Calculated density of states near the Fermi level and mean nearest-neighbour distance are given for 7 crystals that contain platinum. The calculations were done with PBEsol in GPAW. The column of mean atomic mass comes from the formula, not from the calculations.

| crystal | DOS within 0.2 eV of the Fermi level (states/eV per atom) | mean nearest-neighbour distance (Å) | mean atomic mass (u) |
|---|---|---|---|
| Al4CuPt (P4/mmm) | 0.36 | 2.53 | 61.1 |
| Co2PtIrSi4 (Pm) | 0.27 | 2.30 | 77.2 |
| Mn2NiPt (P4/mmm) | 0.77 | 2.61 | 90.9 |
| PdPtS2 (P-3m1) | 0.42 | 2.49 | 91.4 |
| AgPt (R-3m) | 0.39 | 2.77 | 151.5 |
| Pt2Ir2WMo3 (Pmm2) | 0.52 | 2.72 | 155.8 |
| YZrPt4 (F-43m) | 0.60 | 2.81 | 160.1 |

At the top of the range in mean nearest-neighbour distance stands YZrPt4, with 2.81 Å. At the bottom stands Co2PtIrSi4, with 2.30 Å. The mean nearest-neighbour distance and the mean atomic mass tend to rise together. A larger mean nearest-neighbour distance is mostly found with a higher mean atomic mass. Al4CuPt is an exception. Its mean nearest-neighbour distance is larger than that of Co2PtIrSi4 (2.53 Å against 2.30 Å). Yet its mean atomic mass, 61.1 u, is lower than that of Co2PtIrSi4, 77.2 u.